The table below lists the calculated density and volume per atom of 10 crystals that contain titanium, obtained with revPBE in SIESTA. The mean atomic mass is included for reference. It follows from the formula and is not an outcome of the calculations.

```
crystal                density (g/cm³)  mean atomic mass (u)  volume per atom (Å³)
TiPtSi (half-Heusler)            8.636                    90                  17.4
Ba2TiTaO6 (P4/mmm)               7.181                    60                  13.9
BaTiO3 (R3m)                     5.592                    47                  13.9
BaSrTi2O6 (Amm2)                 5.223                    42                  13.2
SrTiO3 (I4/mcm)                  4.896                    37                  12.4
Ti3NbO8 (P6_3mc)                 4.119                    30                  12.2
TiSiC2 (P6_3mc)                  3.433                    25                  12.1
TiNb3O8 (Immm)                   5.315                    38                  11.8
MgTiAl2O6 (R-3)                  3.551                    22                  10.4
Ti3NbN4 (P4/mmm)                 6.014                    37                  10.1
```

Looking down the table, the crystals with a larger volume per atom mostly show a higher mean atomic mass as well. Not every crystal follows this pattern. Compare TiSiC2 and Ti3NbN4, whose volume per atom values are 12.1 Å³ and 10.1 Å³, respectively. Although the volume per atom of TiSiC2 is larger, its mean atomic mass (25 u) is lower than that of Ti3NbN4 (37 u).

Splitting the table helps here: the 3 crystals that contain niobium average 11.4 Å³ in volume per atom, the remaining ones 13.3 Å³. The volume per atom spans from 10.1 Å³ for Ti3NbN4 up to 17.4 Å³ for TiPtSi.